We calculated the mean nearest-neighbour distance and work function of 10 single layers. The method was LDA, and the program was SIESTA.

```
crystal     mean nearest-neighbour distance (Å)  work function (eV)
Si                                         2.25                 4.6
AgF                                        2.33                 7.3
Ca2CuBr2O2                                 2.34                 5.7
CoTe2                                      2.52                 4.9
TiSe2                                      2.53                 5.6
HfTeS2                                     2.56                 4.7
Cd2AsBr                                    2.61                 4.5
HfSiTe                                     2.73                 4.9
ZrSiTe                                     2.75                 5.0
HfTe2                                      2.85                 5.0
```

No clear trend links the work function to the mean nearest-neighbour distance here. Of all crystals listed, AgF has the largest work function (7.3 eV). Cd2AsBr has the smallest work function (4.5 eV).